Calculations with PET-OMat-S in UPET gave the Debye temperature, bulk modulus and longitudinal speed of sound for 15 crystals of space group Pm-3m, which are tabulated below.

| crystal | elastic Debye temperature (K) | bulk modulus (GPa) | longitudinal speed of sound (km/s) |
|---|---|---|---|
| Bi | 138 | 44 | 2.6 |
| Na4Li8Hg3Pb | 161 | 20 | 2.6 |
| Pb4SeS3 | 200 | 48 | 3.3 |
| La4Se3S | 224 | 67 | 4.1 |
| La3AlGe | 226 | 35 | 3.8 |
| Sr4TeSe3 | 243 | 39 | 4.0 |
| CdSn3S4 | 263 | 58 | 4.3 |
| Ni3AgC | 401 | 191 | 5.6 |
| CdNi3N | 403 | 183 | 5.5 |
| Al4As3P | 406 | 85 | 5.8 |
| Sc3PbB | 415 | 83 | 5.5 |
| Ti3CdN | 457 | 148 | 6.3 |
| Mn3GaC | 495 | 155 | 6.0 |
| ScRu3C | 562 | 231 | 6.9 |
| NbO | 598 | 241 | 7.6 |

The Debye temperature ranged from 138 K for Bi to 598 K for NbO. The Debye temperature tended to rise with the longitudinal speed of sound. One deviation concerned Ni3AgC and Sc3PbB. Although Ni3AgC had the higher longitudinal speed of sound, with 5.6 km/s against 5.5 km/s, its Debye temperature (401 K) was lower than that of Sc3PbB (415 K). The 3 crystals that contain carbon had a mean Debye temperature of 486 K, compared with 311 K for the others.